# Table of density of states near the Fermi level and net spin moment per atom for films with (101) faces

For 8 films with (101) faces, the density of states near the Fermi level and net spin moment per atom were calculated with HSE06 using the unnamed plane-wave code, and the results are collected below. All calculations start from structures that had already been relaxed with PBEsol.

```
crystal	crystal structure	film	DOS within 0.2 eV of the Fermi level (states/eV per atom)	net moment per atom (μB)
NbMnIr2(101)	–	9 Å, Mn at the surface	0.64	0.945
Nb3V2Rh5(101)	–	11 Å, V at the surface	0.51	0.426
Ti2Co(101)	I4/mmm	11.3 Å	0.50	0.249
NbVIr2(101)	–	9 Å, V at the surface	0.50	0.457
NbNiGe2(101)	P4/nmm	10.1 Å	0.34	0.186
MnAl(101)	P4/mmm	6.4 Å	0.34	1.844
FeBi2(101)	I4/mcm	10.9 Å	0.31	0.960
Al9Co8Ru2Ge(101)	–	11 Å, Ge at the surface	0.25	0.321
```

The density of states near the Fermi level and the net spin moment per atom vary largely independently of each other across the table. MnAl(101) has the largest net spin moment per atom in the table, at 1.844 μB, and NbNiGe2(101) the smallest, at 0.186 μB.